Data for crystals of four elements: calculated maximum atomic spin moment and volume per atom

Listed here are 20 crystals of four elements with their maximum atomic spin moment and volume per atom. These are calculated values, obtained with PBE+U in VASP 6.6.1, not measurements. The mean atomic mass is given from the formula of each crystal. No calculation of the structure enters it.

| crystal | structure | max. spin moment of an atom (μB) | mean atomic mass (u) | volume per atom (Å³) |
|---|---|---|---|---|
| CsSr2V3O10 | P4/mmm | 0.00 | 38.81 | 13.67 |
| Li4TiV3O10 | P-4m2 | 1.05 | 21.58 | 11.45 |
| NaNiTeO4 | Imma | 1.78 | 39.04 | 13.35 |
| CsAlNiF6 | Imma | 1.85 | 36.95 | 14.80 |
| Li4VSbO6 | C2/c | 1.88 | 24.70 | 9.70 |
| K2V3TlF12 | R-3m | 1.90 | 36.85 | 17.27 |
| BaCrSi2O7 | Cmcm | 2.14 | 32.50 | 13.63 |
| Sr3MnCrO7 | Aea2 | 3.02 | 40.15 | 12.64 |
| LiMnAsO5 | P-1 | 3.15 | 27.10 | 10.92 |
| MnAg5BiO6 | P-31c | 3.45 | 69.17 | 14.48 |
| CrCu2P2O8 | P-1 | 3.72 | 28.39 | 12.27 |
| CrAlFeO4 | Imma | 3.72 | 28.40 | 10.55 |
| MnCrCd2F10 | P2_1/c | 3.84 | 37.27 | 14.82 |
| NaMn2InSe4 | I-42m | 4.54 | 70.45 | 29.11 |
| VMnHgO4 | Cmcm | 4.61 | 52.92 | 13.73 |
| RbMnBO3 | P2_13 | 4.62 | 33.20 | 15.82 |
| Cs3MnNi2F9 | P6_3/mmc | 4.67 | 49.47 | 16.53 |
| EuZrB2O6 | R-3c | 6.73 | 36.08 | 12.63 |
| Gd2ScNbO7 | Imma | 6.84 | 51.30 | 13.27 |
| LaGd2Ni4P4 | Immm | 6.90 | 73.83 | 16.46 |

The largest volume per atom in the table belongs to NaMn2InSe4 (29.11 Å³). The smallest volume per atom belongs to Li4VSbO6 (9.70 Å³). Broadly, the mean atomic mass follows the volume per atom: a larger volume per atom mostly goes with a higher mean atomic mass. One exception is RbMnBO3. Its volume per atom is larger than that of Gd2ScNbO7 (15.82 Å³ against 13.27 Å³), yet its mean atomic mass is lower (33.20 u against 51.30 u). A similar volume per atom does not guarantee a similar mean atomic mass. For Cs3MnNi2F9 and LaGd2Ni4P4 the volume per atom is 16.53 Å³ and 16.46 Å³, while the mean atomic mass is 49.47 u and 73.83 u. A mean volume per atom of 12.72 Å³ is found for the 14 crystals that contain oxygen, against 18.16 Å³ for all other crystals in the table.

Not all crystals in this list are known to be makeable, and calculations like these cannot settle that. Some exist only on paper.